Density and band gap of crystals of space group Ibam

Here you find 9 crystals of space group Ibam, each with its density and band gap. These numbers come from PBE calculations run in VASP.

| crystal | density (g/cm³) | band gap (eV) |
|---|---|---|
| MgSiO3 | 2.3 | 4.3 |
| Sr2I2O | 4.5 | 3.3 |
| KAuS5 | 3.4 | 1.8 |
| Mg7GeN6 | 3.2 | 1.4 |
| K2NaGaP2 | 2.5 | 1.3 |
| LiAg3O2 | 6.9 | 0.8 |
| KAuTe5 | 5.2 | 0.4 |
| NaAlHg2As2 | 6.5 | 0.0 |
| Lu2Ru3Si5 | 8.2 | 0.0 |

On the whole, a higher density tends to come with a smaller band gap. Sr2I2O and K2NaGaP2 go against this tendency. With a density of 4.5 g/cm³, Sr2I2O is above K2NaGaP2 (2.5 g/cm³), while the band gap of Sr2I2O, 3.3 eV, is larger than that of K2NaGaP2, 1.3 eV. The density is highest for Lu2Ru3Si5 (8.2 g/cm³) and lowest for MgSiO3 (2.3 g/cm³).

Densities from PBE are usually slightly too low, because the volumes it gives are slightly larger than measured.